### Values of band gap, surface energy, work function and mean nearest-neighbour distance for films with (11-20) faces

Calculations with r2SCAN, performed in the unnamed code, provide the band gap, surface energy, work function and mean nearest-neighbour distance of the 10 films with (11-20) faces shown below.

```
crystal          crystal structure    film  band gap (eV)  surface energy (J/m²)  work function (eV)  mean nearest-neighbour distance (Å)
Si5C3(11-20)                  P3m1   7.9 Å            0.0                   1.43                4.90                                 1.84
TiWPC(11-20)                   R3m   4.7 Å            0.0                   2.02                4.41                                 2.19
NiBi(11-20)              NiAs type   4.1 Å            0.0                   0.56                3.95                                 2.56
TiNbC(11-20)                  P3m1   7.6 Å            0.0                   2.90                3.23                                 2.07
MoSi2(11-20)                P6_222   6.1 Å            0.0                   2.24                4.26                                 2.51
NiAs(11-20)              NiAs type   3.6 Å            0.0                   0.65                4.78                                 2.31
V2Ru3Ge2(11-20)                R3m  10.4 Å            0.0                   2.27                4.54                                 2.46
NbSiC2(11-20)                  R3m   9.6 Å            0.0                   1.78                3.94                                 1.91
TaNbC(11-20)                  P3m1   9.3 Å            0.0                   3.46                3.46                                 2.13
TaNbC2(11-20)                P-6m2   9.3 Å            0.0                   2.41                4.06                                 2.09
```

The largest mean nearest-neighbour distance belongs to NiBi(11-20) (2.56 Å), the smallest to Si5C3(11-20) (1.84 Å). Within this set, the surface energy does not follow the mean nearest-neighbour distance in any recognizable way.